### Computed c-axis thermal expansion coefficient at 300 K, c-axis Drude plasma energy and lattice parameter c of crystals of space group P6/mmm

We calculated c-axis thermal expansion coefficient at 300 K, c-axis Drude plasma energy and lattice parameter c for 6 crystals of space group P6/mmm. The method was PBEsol. The program was Quantum ESPRESSO 7.5. The results are listed below.

\begin{tabular}{lrrr}
\hline
crystal & c-axis thermal expansion coefficient at 300 K (×10⁻⁶/K) & c-axis Drude plasma energy (eV) & c (Å) \\
\hline
TaB2 & 11.90 & 9.4 & 3.2849 \\
VB2 & 9.29 & 6.6 & 2.9876 \\
LaHg2 & 45.93 & 6.3 & 3.5166 \\
ZrB2 & 5.93 & 4.3 & 3.5077 \\
TiB2 & 7.00 & 3.4 & 3.1850 \\
Ti & 4.03 & 3.3 & 2.7990 \\
\hline
\end{tabular}

Where the c-axis Drude plasma energy is higher, the c-axis thermal expansion coefficient at 300 K is usually larger too. TaB2 and LaHg2 are one exception to this. The c-axis Drude plasma energy of TaB2 is higher (9.4 eV against 6.3 eV). Its c-axis thermal expansion coefficient at 300 K is smaller (11.90 ×10⁻⁶/K against 45.93 ×10⁻⁶/K).